### Calculated density of states near the Fermi level and distance to the site's neighbours for arsenic-doped crystals that contain silicon

This table holds calculated density of states near the Fermi level and distance to the site's neighbours for 11 arsenic-doped crystals that contain silicon. The method was r2SCAN, and the unnamed program.

| crystal | crystal structure | defect | DOS within 0.4 eV of the Fermi level (states/eV per atom) | mean distance to neighbours (Å) |
|---|---|---|---|---|
| Zr3Ti3SiGe2 | P-62m | As-doped, cell of 54 atoms | 0.632 | 2.8069 |
| SiSn | Ama2 | As-doped, cell of 32 atoms | 0.362 | 2.5134 |
| BaPdSiGe2 | I4mm | As-doped, cell of 25 atoms | 0.340 | 2.6215 |
| Si7Sn | P3m1 | As-doped, cell of 32 atoms | 0.123 | 2.4638 |
| HfTiW2Si4 | Pm | As-doped, cell of 32 atoms | 0.487 | 2.6572 |
| AlCo2Si2 | P-3m1 | As-doped, cell of 45 atoms | 0.300 | 2.5857 |
| Ti2Ta2Si3Ge | Pm | As-doped, cell of 32 atoms | 0.507 | 2.7619 |
| ZrTi3Si4 | Cmc2_1 | As-doped, cell of 32 atoms | 0.371 | 2.6312 |
| PtSi | Pnma | As-doped, cell of 32 atoms | 0.255 | 2.6938 |
| Si5Ge3C2 | Cm | As-doped, cell of 30 atoms | 0.111 | 2.3535 |
| YSi3 | I4/mmm | As-doped, cell of 32 atoms | 0.342 | 2.6965 |

As a tendency, the crystals whose distance to the site's neighbours is larger also show a higher density of states near the Fermi level. As-doped PtSi and As-doped SiSn do not follow the tendency. The distance to the site's neighbours is 2.6938 Å for As-doped PtSi and 2.5134 Å for As-doped SiSn, so larger for As-doped PtSi, while the density of states near the Fermi level of As-doped PtSi (0.255 states/eV per atom) is lower than that of As-doped SiSn (0.362 states/eV per atom).

Of all entries, As-doped Zr3Ti3SiGe2 has the highest density of states near the Fermi level (0.632 states/eV per atom) and As-doped Si5Ge3C2 the lowest (0.111 states/eV per atom). A mean density of states near the Fermi level of 0.499 states/eV per atom is found for the 4 crystals that contain titanium, and one of 0.262 states/eV per atom for the others.